Calculated density of states near the Fermi level and work function of films with (10-10) faces

Calculations with CP2K at the PBE level have now been completed for 10 films with (10-10) faces, and the table gives their density of states near the Fermi level and work function. Before these calculations, all structures were relaxed with PBEsol.

| crystal | crystal structure | film | DOS within 0.2 eV of the Fermi level (states/eV per atom) | work function (eV) |
|---|---|---|---|---|
| LiC6(10-10) | P6/mmm | 11.2 Å | 0.3 | 5.6 |
| Hf2CN(10-10) | P-3m1 | 11.0 Å | 0.5 | 3.3 |
| Hf(10-10) | – | 11 Å, Hf at the surface | 1.3 | 4.0 |
| PdBi(10-10) | NiAs type | 3.7 Å | 0.7 | 4.6 |
| WMoN2(10-10) | P-3m1 | 9.8 Å | 0.5 | 4.4 |
| Pd3PtTe4(10-10) | P-3m1 | 7.2 Å | 0.5 | 4.6 |
| Sc2Al(10-10) | – | 13 Å, Sc at the surface | 1.0 | 3.8 |
| Al4Ga5Sn(10-10) | – | 8 Å, Sn at the surface | 0.4 | 4.0 |
| Cu5W(10-10) | P6_322 | 3.9 Å | 0.5 | 4.1 |
| NiRu(10-10) | R-3m | 5.2 Å | 1.9 | 4.7 |

No clear connection between density of states near the Fermi level and work function appears in these results. For work function, the range runs from 3.3 eV for Hf2CN(10-10) up to 5.6 eV for LiC6(10-10).